## Ionisation energy, band gap and electron affinity in single layers that contain nitrogen, calculated values

We tabulate the ionisation energy, band gap and electron affinity for 8 single layers that contain nitrogen. Every entry was calculated. The method is HSE06@PBE, and the program is GPAW. A separate relaxation with rev-vdW-DF2 gave the crystal structures.

<table>
<tr><th>crystal</th><th>ionisation energy (eV)</th><th>band gap (eV)</th><th>electron affinity (eV)</th></tr>
<tr><td>Ge2NCl</td><td>5.73</td><td>1.432</td><td>4.30</td></tr>
<tr><td>LiH2NO3</td><td>7.49</td><td>4.458</td><td>3.03</td></tr>
<tr><td>Ge2IN</td><td>5.44</td><td>1.364</td><td>4.07</td></tr>
<tr><td>BN</td><td>6.64</td><td>5.652</td><td>0.98</td></tr>
<tr><td>AsN</td><td>5.67</td><td>2.792</td><td>2.88</td></tr>
<tr><td>InB2N3</td><td>6.06</td><td>4.331</td><td>1.73</td></tr>
<tr><td>MoSiH4N2</td><td>7.00</td><td>3.066</td><td>3.94</td></tr>
<tr><td>Ge2BrN</td><td>5.50</td><td>1.446</td><td>4.05</td></tr>
</table>

Of all crystals here, BN has the largest band gap. Its value is 5.652 eV. The smallest band gap is that of Ge2IN, at 1.364 eV. The electron affinity mostly falls as the band gap grows. A few crystals may break this pattern. Compare Ge2NCl with Ge2IN. The band gap is larger for Ge2NCl, at 1.432 eV against 1.364 eV. The electron affinity of Ge2NCl, 4.30 eV, is nevertheless larger than that of Ge2IN, 4.07 eV. Among the crystals here, 3 contain germanium. For these, the band gap averages 1.414 eV. For all others it averages 4.060 eV.